Each row of the table is one of 10 films that contain oxygen. The columns give the surface energy and mean nearest-neighbour distance. These are results of PBEsol calculations in VASP 6.6.1.

```
crystal           crystal structure    film  surface energy (J/m²)  mean nearest-neighbour distance (Å)
RhIrO4(010)                    Cmmm  12.7 Å                   1.35                               1.9470
AlGaO3(001)                    C2/m  11.1 Å                   1.31                               1.7902
Li2TaNbO6(11-20)                R-3  10.3 Å                   1.11                               1.8906
In2Si2O7(110)                  C2/m   5.2 Å                   0.97                               1.7253
TaCuO3(11-20)                  R-3c  10.3 Å                   0.93                               1.8924
TiRuO4(010)                    Cmmm   9.9 Å                   0.75                               1.9000
SrZrO2(11-20)                   R3m   5.5 Å                   0.52                               2.0702
NbFeO4(010)                    Cmmm  13.4 Å                   0.29                               1.9452
KIO3(11-20)                     R3m   9.2 Å                   0.23                               2.0240
NaNO2(100)                     Imm2   8.9 Å                   0.19                               1.5510
```

In this table the mean nearest-neighbour distance and the surface energy show no clear relation. No crystal in the table has a mean nearest-neighbour distance above that of SrZrO2(11-20), which is 2.0702 Å. No crystal has one below that of NaNO2(100), which is 1.5510 Å.